# Computed maximum zone-centre phonon frequency without LO shift, band gap and density for crystals of space group F-43m that contain tin

For this table we took 6 crystals of space group F-43m that contain tin and ran r2SCAN calculations in VASP 6.6.1 to get their maximum zone-centre phonon frequency without LO shift, band gap and density.

```
crystal  max. phonon at Γ, no LO shift (cm⁻¹)  band gap (eV)  density (g/cm³)
GeSnO4                                   1046           2.80             2.86
Si7SnC8                                   857           1.74             3.89
SiSn6O8                                   836           1.73             5.19
BaSnSO6                                   768           0.00             5.84
Fe2CoSn                                   247           0.00             9.01
Fe2PtSn                                   201           0.00            11.75
```

Of all the crystals, GeSnO4 had the highest maximum zone-centre phonon frequency without LO shift, 1046 cm⁻¹, and Fe2PtSn had the lowest maximum zone-centre phonon frequency without LO shift, 201 cm⁻¹. Sorted by maximum zone-centre phonon frequency without LO shift, the crystals came out in exactly the reverse of their order by density, with no exceptions. The 3 crystals that contain oxygen had a mean maximum zone-centre phonon frequency without LO shift of 883 cm⁻¹, compared with 435 cm⁻¹ for the others.